**Films that contain niobium: mean nearest-neighbour distance, electron affinity and ionisation energy from calculations**

Let's start with the table. It holds the mean nearest-neighbour distance, electron affinity and ionisation energy of 8 films that contain niobium, all computed with PBEsol in Quantum ESPRESSO.

```
crystal           crystal structure    film  mean nearest-neighbour distance (Å)  electron affinity (eV)  ionisation energy (eV)
NbGaO4(100)                    C2/m   6.0 Å                               1.8896                   3.922                   7.579
Li2NbSbO6(11-20)                R-3  10.3 Å                               1.9236                   4.972                   7.232
Li2NbBiO6(11-20)                R-3  10.4 Å                               1.9450                   6.228                   7.184
HfNbNO3(100)                   P2_1  14.9 Å                               1.9918                   4.482                   7.023
LiNbO3(0001)                    R-3   9.4 Å                               1.9151                   2.733                   6.779
TaNbO5(010)                      Cm   3.8 Å                               1.8516                   3.987                   6.762
ScNbO4(100)                  Pmn2_1   5.1 Å                               1.9119                   3.493                   6.682
LiNbO2(11-20)              P6_3/mmc   5.8 Å                               1.9628                   2.838                   2.867
```

In this table there is no clear connection between the mean nearest-neighbour distance and the electron affinity. Of all the crystals here, HfNbNO3(100) has the largest mean nearest-neighbour distance, at 1.9918 Å, and TaNbO5(010) has the smallest, at 1.8516 Å.